### Calculated formation energy, mean nearest-neighbour distance and density of crystals of space group P4/mmm

Each row gives the calculated formation energy, mean nearest-neighbour distance and density of one of 11 crystals of space group P4/mmm (PBEsol, VASP).

| crystal | formation energy (eV/atom) | mean nearest-neighbour distance (Å) | density (g/cm³) |
|---|---|---|---|
| PtW | -0.204 | 2.71 | 20.84 |
| Mn2AlAu | -0.071 | 2.68 | 9.55 |
| Cu2AgPt | -0.059 | 2.60 | 13.22 |
| NbZnNi2 | -0.247 | 2.53 | 9.05 |
| Fe5CoCuPt | 0.027 | 2.50 | 10.56 |
| K3TaBi2O9 | -1.683 | 2.21 | 6.77 |
| Nb2SnPbO6 | -2.065 | 2.18 | 7.71 |
| Ga2Ni2N | 0.263 | 2.09 | 7.38 |
| BaNb2O6 | -2.941 | 2.06 | 5.52 |
| WTeO6 | -1.492 | 1.90 | 6.18 |
| CrRe2O9 | -1.570 | 1.85 | 6.13 |

In most pairs of crystals, the one with the higher density also has the larger mean nearest-neighbour distance. Compare Cu2AgPt and Mn2AlAu: the density is 13.22 g/cm³ against 9.55 g/cm³, so higher for Cu2AgPt, but the mean nearest-neighbour distance of Cu2AgPt, 2.60 Å, is smaller than the 2.68 Å of Mn2AlAu.